## Computed density of states near the Fermi level, formation energy and Fermi velocity for crystals of space group P-6m2 that contain carbon

For 8 crystals of space group P-6m2 that contain carbon, we calculated the density of states near the Fermi level, formation energy and Fermi velocity with LDA in SIESTA, and the results are collected in the table below. Mean atomic masses were taken from the formulas and are not results of the calculations.

```json
[
  {"crystal": "CrBC", "mean atomic mass (u)": 25, "DOS within 0.2 eV of the Fermi level (states/eV per atom)": 0.70, "formation energy (eV/atom)": 0.16, "mean Fermi velocity (×10⁵ m/s)": 3.631},
  {"crystal": "Mo2AlC", "mean atomic mass (u)": 58, "DOS within 0.2 eV of the Fermi level (states/eV per atom)": 0.58, "formation energy (eV/atom)": -0.13, "mean Fermi velocity (×10⁵ m/s)": 3.640},
  {"crystal": "TaMoC2", "mean atomic mass (u)": 75, "DOS within 0.2 eV of the Fermi level (states/eV per atom)": 0.49, "formation energy (eV/atom)": -0.29, "mean Fermi velocity (×10⁵ m/s)": 3.748},
  {"crystal": "VBC", "mean atomic mass (u)": 25, "DOS within 0.2 eV of the Fermi level (states/eV per atom)": 0.64, "formation energy (eV/atom)": -0.24, "mean Fermi velocity (×10⁵ m/s)": 4.461},
  {"crystal": "Mo2GeC", "mean atomic mass (u)": 69, "DOS within 0.2 eV of the Fermi level (states/eV per atom)": 0.40, "formation energy (eV/atom)": -0.06, "mean Fermi velocity (×10⁵ m/s)": 4.491},
  {"crystal": "TaVCN", "mean atomic mass (u)": 64, "DOS within 0.2 eV of the Fermi level (states/eV per atom)": 0.46, "formation energy (eV/atom)": -0.98, "mean Fermi velocity (×10⁵ m/s)": 4.856},
  {"crystal": "WBC", "mean atomic mass (u)": 69, "DOS within 0.2 eV of the Fermi level (states/eV per atom)": 0.52, "formation energy (eV/atom)": 0.57, "mean Fermi velocity (×10⁵ m/s)": 5.148},
  {"crystal": "TaNbC2", "mean atomic mass (u)": 74, "DOS within 0.2 eV of the Fermi level (states/eV per atom)": 0.43, "formation energy (eV/atom)": -0.46, "mean Fermi velocity (×10⁵ m/s)": 6.177}
]
```

Crystals with a higher Fermi velocity tend to have a lower density of states near the Fermi level. For WBC and Mo2GeC, the trend does not hold: the Fermi velocity is 5.148 ×10⁵ m/s for WBC and 4.491 ×10⁵ m/s for Mo2GeC, whereas the density of states near the Fermi level is 0.52 states/eV per atom and 0.40 states/eV per atom, respectively, so the density of states near the Fermi level of WBC is higher. TaNbC2 shows the highest Fermi velocity in the set, 6.177 ×10⁵ m/s, and CrBC the lowest, 3.631 ×10⁵ m/s. Averaged over the 3 crystals that contain molybdenum, the Fermi velocity is 3.960 ×10⁵ m/s. The remaining ones average 4.855 ×10⁵ m/s.